**Density, shear modulus, longitudinal speed of sound and maximum zone-centre phonon frequency without LO shift for a set of crystals that contain magnesium**

Here you find 15 crystals that contain magnesium with their density, shear modulus, longitudinal speed of sound and maximum zone-centre phonon frequency without LO shift, all calculated with MACE-MPA-0 using MACE.

| crystal | density (g/cm³) | shear modulus (GPa) | longitudinal speed of sound (km/s) | max. phonon at Γ, no LO shift (cm⁻¹) |
|---|---|---|---|---|
| Mg2In2HgSn (Pm) | 6.720 | 6.32 | 2.623 | 186.2 |
| Mg4CdTe5 (R3m) | 4.046 | 11.66 | 3.503 | 249.0 |
| CsMg4As2P (P4/mmm) | 3.170 | 13.95 | 3.533 | 278.2 |
| LaMg2Mn (P4/mmm) | 4.287 | 22.11 | 3.795 | 205.8 |
| Mg2Cd2TeS3 (P3m1) | 3.819 | 14.37 | 4.099 | 341.8 |
| MgMnSe2 (R3m) | 3.678 | 14.73 | 4.194 | 258.6 |
| Mg2Mn3AlSe8 (R-3m) | 4.483 | 16.68 | 4.248 | 299.6 |
| Mg3Te2S (I-4m2) | 3.272 | 14.77 | 4.354 | 294.1 |
| Mg5ZnSe6 (C2/m) | 4.441 | 38.68 | 5.077 | 323.1 |
| Mg3AsP (Cmme) | 2.593 | 27.16 | 5.865 | 325.6 |
| LaMgPO (R-3m) | 4.452 | 48.80 | 5.944 | 435.0 |
| MgTi4ZnS8 (F-43m) | 3.334 | 27.54 | 6.055 | 374.1 |
| MgNbC2 (P4/mmm) | 5.153 | 102.67 | 8.186 | 504.6 |
| MgBe3O4 (Amm2) | 2.787 | 67.64 | 9.402 | 898.2 |
| MgTiAl2O6 (P4/mmm) | 3.861 | 113.97 | 9.435 | 855.5 |

Of all entries, MgTiAl2O6 has the highest shear modulus, at 113.97 GPa, and Mg2In2HgSn the lowest, at 6.32 GPa. I see a tendency for longitudinal speed of sound and shear modulus to go up together, with some exceptions. There are exceptions, such as MgMnSe2 and LaMg2Mn: MgMnSe2 has the higher longitudinal speed of sound (4.194 km/s against 3.795 km/s), yet its shear modulus is lower (14.73 GPa against 22.11 GPa). I find MgBe3O4 and MgTiAl2O6 nearly matched in longitudinal speed of sound (9.402 km/s, 9.435 km/s), while their shear modulus values (67.64 GPa, 113.97 GPa) are clearly different.